## Minimum direct gaps of crystals of four elements

We calculate the minimum direct gaps of 7 crystals of four elements with WC in SIESTA 5.4.2 and collect the values in the table below. A relaxation with PBEsol provides the crystal structures used here. The mean atomic mass does not come from the calculations. It follows from the formula.

| crystal | mean atomic mass (u) | minimum direct gap (eV) |
|---|---|---|
| Mg2GeSnO6 (Cm) | 34 | 0.44 |
| Sc2GaInN4 (P2/m) | 41 | 1.82 |
| MgGaInO4 (R3m) | 39 | 2.15 |
| ZrHf2TiO8 (P2/m) | 52 | 2.34 |
| LaScAl2O6 (P-3m1) | 33 | 3.84 |
| LaAl2BiO6 (I-42m) | 50 | 2.59 |
| CaHfAl2O6 (Imm2) | 37 | 4.08 |

The minimum direct gap ranges from 0.44 eV for Mg2GeSnO6 to 4.08 eV for CaHfAl2O6. Sorting by the mean atomic mass leaves the minimum direct gap without any clear pattern.